### Crystals of space group Cm and their static permittivity, refractive index and longitudinal speed of sound

The unnamed code was used with PBEsol for all entries. The table holds static permittivity, refractive index and longitudinal speed of sound. It covers 9 crystals of space group Cm.

| crystal | static relative permittivity | long-wavelength refractive index | longitudinal speed of sound (km/s) |
|---|---|---|---|
| LuY3O6 | 20 | 2.129 | 5.7 |
| B2PN | 9 | 2.805 | 12.8 |
| Al4AsP3 | 11 | 2.932 | 7.2 |
| ZrHfGe2O8 | 13 | 2.027 | 6.6 |
| Mg2ZrTi3O10 | 23 | 2.196 | 8.1 |
| NbAl2SbO8 | 12 | 1.997 | 7.7 |
| Mg2Zr3TiO10 | 22 | 2.064 | 7.4 |
| Ba2CuAgO3 | 12 | 2.168 | 3.6 |
| CaMg2ZnCd2S6 | 8 | 2.237 | 4.8 |

B2PN has the highest longitudinal speed of sound in the table, at 12.8 km/s. Ba2CuAgO3 has the lowest, at 3.6 km/s. There is no clear trend between the static permittivity and the longitudinal speed of sound. High and low values are mixed.